**Table of density, formation energy and mean nearest-neighbour distance for crystals of space group Pmmn**

The table lists the density, formation energy and mean nearest-neighbour distance of 7 crystals of space group Pmmn, calculated with PBEsol in Quantum ESPRESSO. The mean atomic mass column is derived from the formula, not from the calculations.

```
crystal  density (g/cm³)  mean atomic mass (u)  formation energy (eV/atom)  mean nearest-neighbour distance (Å)
PtRu5             14.290                   117                        0.01                                2.615
AlCu3              7.544                    54                       -0.21                                2.558
NiPd              10.822                    83                        0.05                                2.510
Ni3Ru             10.350                    69                        0.12                                2.488
CoNiSi4            5.038                    38                       -0.54                                2.290
HfSnO4             8.927                    60                       -2.61                                2.043
HfTiO4             7.801                    48                       -3.28                                1.978
```

Crystals with a larger mean nearest-neighbour distance generally have a higher formation energy as well, though not without exception. PtRu5 and Ni3Ru run against this trend. The mean nearest-neighbour distance of PtRu5 is larger (2.615 Å versus 2.488 Å), while its formation energy is lower (0.01 eV/atom versus 0.12 eV/atom). The largest mean nearest-neighbour distance here belongs to PtRu5 (2.615 Å), and the smallest to HfTiO4 (1.978 Å).